Table of formation energy and band gap: crystals that contain sodium

This memo covers 13 crystals that contain sodium. Their formation energy and band gap were calculated with VASP using r2SCAN+D4, and the results are tabulated below.

| crystal | formation energy (eV/atom) | band gap (eV) |
|---|---|---|
| BaNaLaTeO6 (F-43m) | −2.5354 | 3.70 |
| NaHF2 (R-3m) | −2.4237 | 7.88 |
| NaI (rock salt) | −1.6579 | 4.54 |
| NaI (P6_3/mmc) | −1.5959 | 4.21 |
| NaI (I4_1/amd) | −1.5244 | 3.54 |
| NaHO (Pbcm) | −1.4890 | 4.42 |
| NaHO (P2_1/m) | −1.4791 | 3.78 |
| NaHO (Cmcm) | −1.4787 | 3.77 |
| NaHO (R3m) | −1.4421 | 4.42 |
| NaInCl4 (P3m1) | −1.3021 | 0.77 |
| NaInBr4 (P3m1) | −1.0937 | 0.16 |
| NaInI4 (P3m1) | −0.8850 | 0.00 |
| NaTlSe2 (I-4m2) | −0.3372 | 0.00 |

At the top of the range for formation energy is NaTlSe2, with −0.3372 eV/atom. At the bottom is BaNaLaTeO6, with −2.5354 eV/atom. Broadly, formation energy and band gap move in opposite directions: where the formation energy is higher, the band gap is usually smaller. NaHO (Pbcm) and BaNaLaTeO6 are an exception: the formation energy of NaHO (Pbcm) is higher (−1.4890 eV/atom against −2.5354 eV/atom), but its band gap of 4.42 eV is larger than that of BaNaLaTeO6 (3.70 eV). Splitting the table, the 3 crystals that contain indium give a mean formation energy of −1.0936 eV/atom and the others −1.5963 eV/atom. Down one group of the periodic table, the formation energy climbs step by step: NaInCl4 −1.3021 eV/atom, NaInBr4 −1.0937 eV/atom, NaInI4 −0.8850 eV/atom.